This table covers 9 crystals that contain tellurium. The columns give density and mean nearest-neighbour distance, calculated with PET-OMAD-S in UPET.

```
crystal	density (g/cm³)	mean nearest-neighbour distance (Å)
Cd2HgTe3 (Cmc2_1)	6.5	2.81
MgCu2Te2 (P-4m2)	5.8	2.66
InTe (Immm)	6.9	2.89
Zr2TeN2 (P6_3/mmc)	6.9	2.34
Mo4Te3 (R-3m)	9.6	2.67
CdCu2SnTeSe3 (Cm)	5.9	2.47
Ge5Te3S2 (Cm)	5.7	2.63
Sn3Te2S (I4/mmm)	6.2	2.95
NaAlTe2 (I4/mcm)	4.5	2.83
```

Sorting by density gives no clear order in the mean nearest-neighbour distance. The density is highest for Mo4Te3 (9.6 g/cm³) and lowest for NaAlTe2 (4.5 g/cm³).